Using Quantum ESPRESSO 7.5 and PBEsol, we calculated the mean nearest-neighbour distance and minimum direct gap of 13 films that contain sulfur, and the table that follows lists them for each crystal.

```
crystal          crystal structure                     film  mean nearest-neighbour distance (Å)  minimum direct gap (eV)
Pb2SeS(100)                 P4/nmm                    6.4 Å                                 2.69                    1.001
PbSO3(001)                    Pnma                   13.5 Å                                 1.73                    3.558
Rb2S3(100)                  Cmc2_1                    7.4 Å                                 2.54                    1.643
Ti3SO5(001)                      –   14 Å, S at the surface                                 1.87                    2.225
La2S2O(010)                   Pnma                    8.1 Å                                 2.49                    2.235
ZrS2(010)                   P2_1/c                    9.5 Å                                 2.45                    1.037
Pb3SeS2(110)                I4/mmm                    9.0 Å                                 2.88                    0.798
CdHgTeS(11-20)                   –    9 Å, S at the surface                                 2.59                    0.544
CuAgS(010)                    Pnma                    7.9 Å                                 2.26                    1.531
Li2S(111)             antifluorite                   13.1 Å                                 2.43                    3.603
MgSnS2(001)                      –  10 Å, Sn at the surface                                 2.58                    0.624
Cd5Se2S3(11-20)                R3m                    4.2 Å                                 2.48                    1.987
Sc2SeSO(11-20)              P6_3mc                    5.3 Å                                 2.24                    1.516
```

The minimum direct gap is largest for Li2S(111), at 3.603 eV, and smallest for CdHgTeS(11-20), at 0.544 eV. There is a general tendency in the table for the mean nearest-neighbour distance to decrease as the minimum direct gap increases.

Not every pair follows the trend. Compare La2S2O(010) and Sc2SeSO(11-20): the minimum direct gap is 2.235 eV for La2S2O(010) and 1.516 eV for Sc2SeSO(11-20), while the mean nearest-neighbour distance is 2.49 Å and 2.24 Å, so here the mean nearest-neighbour distance is larger for the crystal whose minimum direct gap is larger. Although the minimum direct gap of Ti3SO5(001) (2.225 eV) is close to that of La2S2O(010) (2.235 eV), the mean nearest-neighbour distance is 1.87 Å for Ti3SO5(001) and 2.49 Å for La2S2O(010). If we split the table into the 4 crystals that contain oxygen and the remaining ones, the mean minimum direct gap is 2.383 eV for the first group and 1.419 eV for the second.